The following table gathers calculated effective electron mass, band gap, density and effective hole mass for 10 crystals of two elements. The calculations were performed in SIESTA 5.4.2 at the WC level.

| crystal | electron mass (mₑ) | band gap (eV) | density (g/cm³) | hole mass (mₑ) |
|---|---|---|---|---|
| ZnSe (zinc blende) | 0.09 | 1.33 | 5.2 | 0.23 |
| ZrSe2 (Pca2_1) | 1.27 | 0.52 | 6.1 | 0.28 |
| GeC (zinc blende) | 0.32 | 1.59 | 5.8 | 0.33 |
| SiC (zinc blende) | 0.29 | 1.28 | 3.2 | 0.50 |
| MgSe (wurtzite) | 0.18 | 2.55 | 3.2 | 0.54 |
| HfO2 (Pca2_1) | 1.91 | 4.27 | 10.6 | 1.82 |
| CaF2 (fluorite) | 0.54 | 7.29 | 3.2 | 1.92 |
| Nb2O5 (Cm) | 3.09 | 2.44 | 5.0 | 2.06 |
| SrH2 (Pnma) | 0.57 | 2.93 | 3.5 | 2.55 |
| BaF2 (fluorite) | 0.48 | 6.95 | 5.0 | 3.76 |

The band gap and the effective hole mass broadly rise together: where the one is larger, the other is usually larger as well. Compare HfO2 with Nb2O5: the band gap is larger for HfO2 (4.27 eV, against 2.44 eV), whereas the effective hole mass is smaller (1.82 mₑ, against 2.06 mₑ). A similar departure is seen for CaF2 relative to SrH2: with a band gap of 7.29 eV against 2.93 eV, CaF2 has the larger value, and yet its effective hole mass is smaller, 1.92 mₑ compared with 2.55 mₑ for SrH2. A mean effective hole mass of 0.35 mₑ is found for the 3 crystals that contain selenium, and one of 1.85 mₑ for the remaining crystals.